Table: ionisation energy, electron affinity and band gap for films that contain tin

This page gives calculated ionisation energy, electron affinity and band gap for 6 films that contain tin. The calculations were done in VASP at the optB88-vdW level. We relaxed the structures with PBE first and then ran the calculations on them.

```
crystal            crystal structure             film  ionisation energy (eV)  electron affinity (eV)  band gap (eV)
GeSnTeSe(11-20)                  R3m            4.2 Å                   5.102                   4.113            1.0
GeSnSe2(11-20)                   R3m            6.2 Å                   4.936                   4.334            0.6
SnPb2Te2Se(10-10)              P-3m1           15.7 Å                   4.646                   4.172            0.5
SnPbTe3(11-20)                   R3m            6.5 Å                   4.973                   4.660            0.3
SnPbSeS(11-20)                   R3m            8.5 Å                   4.771                   3.747            1.0
SnC(110)                 zinc blende  9.0 Å, H-capped                   4.794                   3.128            1.7
```

- There is a rough trend that the electron affinity is smaller where the band gap is larger.
- GeSnSe2(11-20) and SnPb2Te2Se(10-10) go the other way. Although the band gap of GeSnSe2(11-20) (0.6 eV) is larger than that of SnPb2Te2Se(10-10) (0.5 eV), the electron affinity of GeSnSe2(11-20) (4.334 eV) is larger than that of SnPb2Te2Se(10-10) (4.172 eV).
- The 3 crystals that contain lead have a mean band gap of 0.6 eV, the others one of 1.1 eV.
- The largest band gap in the table belongs to SnC(110) (1.7 eV), the smallest band gap to SnPbTe3(11-20) (0.3 eV).